**Crystals of three elements: formation energies**

Here we give the formation energies of 10 crystals of three elements. The values come from PBE calculations in VASP 6.6.1. The calculations do not give the mean atomic mass. We obtain it from the formula.

\begin{tabular}{lrrr}
\hline
crystal & structure & mean atomic mass (u) & formation energy (eV/atom) \\
\hline
Ho4CdCo & F-43m & 139 & -0.258 \\
Er12Mn5Pb & Immm & 138 & -0.026 \\
Ga2Cd2Co & I4\_1/amd & 85 & 0.053 \\
PdPtSi4 & R-3m & 69 & -0.134 \\
Zr2CoSi2 & C2/m & 60 & -0.905 \\
Sr3Mn2P4 & C2/c & 55 & -0.824 \\
SmV6Si6 & Cmcm & 48 & -0.481 \\
Al2CoNi & P4/mmm & 43 & -0.627 \\
SnSO5 & Pnma & 33 & -1.258 \\
ZrSiO4 & I-4m2 & 31 & -2.856 \\
\hline
\end{tabular}

The formation energy is highest for Ga2Cd2Co (0.053 eV/atom) and lowest for ZrSiO4 (−2.856 eV/atom). In most cases, a crystal with a higher mean atomic mass also has a higher formation energy. This is a tendency, not a law. Compare Ho4CdCo and Ga2Cd2Co: mean atomic mass 139 u and 85 u, formation energy −0.258 eV/atom and 0.053 eV/atom. Here the crystal with the higher mean atomic mass has the lower formation energy, against the trend.